**Minimum direct gap and effective hole mass of crystals of three elements**

For 11 crystals of three elements, the minimum direct gap and effective hole mass given here were calculated with LDA, using SIESTA 5.4.2. Before these calculations, the structures were relaxed with PBEsol. The mean atomic mass is included for comparison. It follows from the formula and was not calculated.

| crystal | structure | minimum direct gap (eV) | mean atomic mass (u) | hole mass (mₑ) |
|---|---|---|---|---|
| B3P2N | Imm2 | 0.99 | 18 | 0.3 |
| TiSO | P2_13 | 1.59 | 32 | 0.6 |
| ZrTiO4 | Cmmm | 2.17 | 34 | 1.9 |
| SnSiO4 | I-4m2 | 2.53 | 35 | 2.6 |
| YNbO4 | P2/c | 3.69 | 41 | 1.7 |
| Ga5In2N7 | I-4m2 | 0.89 | 48 | 0.3 |
| Sc3In5N8 | P-42m | 1.34 | 51 | 1.3 |
| Sc3In5N8 | P222 | 1.45 | 51 | 1.6 |
| Rb2GeSe3 | C2/m | 1.44 | 80 | 1.6 |
| AuBiO3 | Ama2 | 1.06 | 91 | 0.9 |
| CdPb2Se3 | P-3m1 | 0.49 | 127 | 0.3 |

As a rule, though with some exceptions, the crystals with the larger minimum direct gaps also have the larger effective hole masses. Not every pair follows the pattern. For TiSO and Sc3In5N8 (P-42m), the minimum direct gaps are 1.59 eV and 1.34 eV, so TiSO has the larger minimum direct gap, yet the effective hole masses are 0.6 mₑ and 1.3 mₑ, and the effective hole mass of TiSO is the smaller one.